### Calculated maximum zone-centre phonon frequency without LO shift and density of crystals that contain titanium

What follows is a table of 8 crystals that contain titanium with their maximum zone-centre phonon frequency without LO shift and density, each value calculated with SevenNet-0 in SevenNet.

| crystal | structure | max. phonon at Γ, no LO shift (cm⁻¹) | density (g/cm³) |
|---|---|---|---|
| NaLaTi2O6 | I-42m | 779.2 | 5.0 |
| Ca2TiTaO6 | P4/mmm | 632.6 | 5.4 |
| TiGe2SnO8 | Cmmm | 767.1 | 5.7 |
| HfTi2Sn3O9 | P4mm | 877.3 | 6.2 |
| TiMoCN | Cm | 624.1 | 6.4 |
| SrTi3Pb2O9 | Amm2 | 765.6 | 6.9 |
| TiNbCu2 | P-6m2 | 229.7 | 7.4 |
| Ti2Co5NiW2 | P4/mmm | 270.1 | 10.7 |

The highest maximum zone-centre phonon frequency without LO shift belongs to HfTi2Sn3O9 and the lowest maximum zone-centre phonon frequency without LO shift belongs to TiNbCu2, with values of 877.3 cm⁻¹ and 229.7 cm⁻¹. The maximum zone-centre phonon frequency without LO shift and the density broadly run against each other here, so that a higher maximum zone-centre phonon frequency without LO shift usually comes with a lower density. HfTi2Sn3O9 and Ca2TiTaO6 go against the trend. With a maximum zone-centre phonon frequency without LO shift of 877.3 cm⁻¹, HfTi2Sn3O9 lies above Ca2TiTaO6 at 632.6 cm⁻¹, while its density is higher, at 6.2 g/cm³ against 5.4 g/cm³. The 5 crystals that contain oxygen have a mean maximum zone-centre phonon frequency without LO shift of 764.4 cm⁻¹, while the others average 374.6 cm⁻¹.